The table below lists the maximum gap near the Fermi level, maximum atomic spin moment and distance to the site's neighbours of 7 point defects in crystals that contain oxygen, all calculated with PBE in SIESTA.

```
crystal   crystal structure          defect  max. gap near the Fermi level (eV)  max. spin moment of an atom (μB)  mean distance to neighbours (Å)
Pt3PO4F3                 R3         12.5% N                               0.568                             0.152                             1.81
SiO2                     C2          25% Al                               5.681                             0.241                             1.77
WO3                  P4/ncc         8.33% N                               0.254                             0.530                             1.82
MgZnO2                 P3m1         4.17% N                               1.202                             0.581                             2.01
ZnCdW2O8                 P2         12.5% F                               2.734                             0.607                             2.32
Mg6ZnO7                R-3m         4.76% N                               2.457                             0.614                             2.17
CaH2O2                    –  12.5% F, sheet                               4.114                             0.954                             2.33
```

The maximum atomic spin moments range from 0.152 μB for Pt3PO4F3 with 12.5% N to 0.954 μB for CaH2O2 with 12.5% F. In general, the distance to the site's neighbours rises with the maximum atomic spin moment, though not in every case. The trend does not hold for SiO2 with 25% Al and Pt3PO4F3 with 12.5% N. Although the maximum atomic spin moment of SiO2 with 25% Al is larger (0.241 μB compared with 0.152 μB), its distance to the site's neighbours of 1.77 Å is smaller than the 1.81 Å of Pt3PO4F3 with 12.5% N.